For each of 12 crystals of space group I-42d, the transverse speed of sound and Young's modulus were calculated using PET-OMat-S as implemented in UPET, and the results are collected in the following table.

```
crystal  transverse speed of sound (km/s)  Young's modulus (GPa)
ZnGeN2                                4.0                    237
MgHgTe2                               1.5                     33
ScCuSe2                               1.5                     27
ZnGeAs2                               2.7                     93
ZnSiAs2                               3.1                    109
MgGeN2                                4.3                    204
ZnGeP2                                3.5                    123
LiAlS2                                3.4                     61
In2GeTe                               1.9                     47
ZnGeSb2                               2.0                     54
Si2PbN4                               3.6                    209
AlAgTe2                               1.8                     43
```

The values of Young's modulus span the interval between 27 GPa, for ScCuSe2, and 237 GPa, for ZnGeN2. Crystals with a higher transverse speed of sound generally also have a higher Young's modulus, although the trend is not without exceptions.

A comparison of MgGeN2 and ZnGeN2 runs against this tendency. MgGeN2 has the higher transverse speed of sound of the two (4.3 km/s against 4.0 km/s), while its Young's modulus (204 GPa) is lower than that of ZnGeN2 (237 GPa). The mean Young's modulus is 217 GPa for the 3 crystals that contain nitrogen and 66 GPa for those that do not.